**Computed density and volume per atom for crystals of space group C2/m**

The table that follows gathers 8 crystals of space group C2/m together with their density and volume per atom. The values are not measured but calculated, with PBE as implemented in CP2K. The mean atomic mass is derived from the formula of each crystal and not from the calculations.

| crystal | mean atomic mass (u) | density (g/cm³) | volume per atom (Å³) |
|---|---|---|---|
| MgAl5 | 26.5 | 2.52 | 17.50 |
| Zr3SiO8 | 35.8 | 5.05 | 11.76 |
| Al4Cu3 | 42.7 | 4.66 | 15.21 |
| BaZr2O5 | 50.0 | 5.26 | 15.78 |
| GaBiO3 | 65.3 | 7.73 | 14.04 |
| Si3Pb | 72.9 | 4.91 | 24.64 |
| Ta2Nb5P7 | 74.5 | 7.53 | 16.44 |
| Hf6C5 | 102.8 | 12.51 | 13.65 |

The density ranges from 2.52 g/cm³ for MgAl5 to 12.51 g/cm³ for Hf6C5. By and large, mean atomic mass and density move in the same direction in this table. I note an exception in Si3Pb and BaZr2O5. Although Si3Pb has a higher mean atomic mass (72.9 u) than BaZr2O5 (50.0 u), its density of 4.91 g/cm³ is lower than the 5.26 g/cm³ found for BaZr2O5. Despite its heavier atoms, Si3Pb is less dense than BaZr2O5. The reason is the volume per atom, 24.64 Å³ for Si3Pb and 15.78 Å³ for BaZr2O5.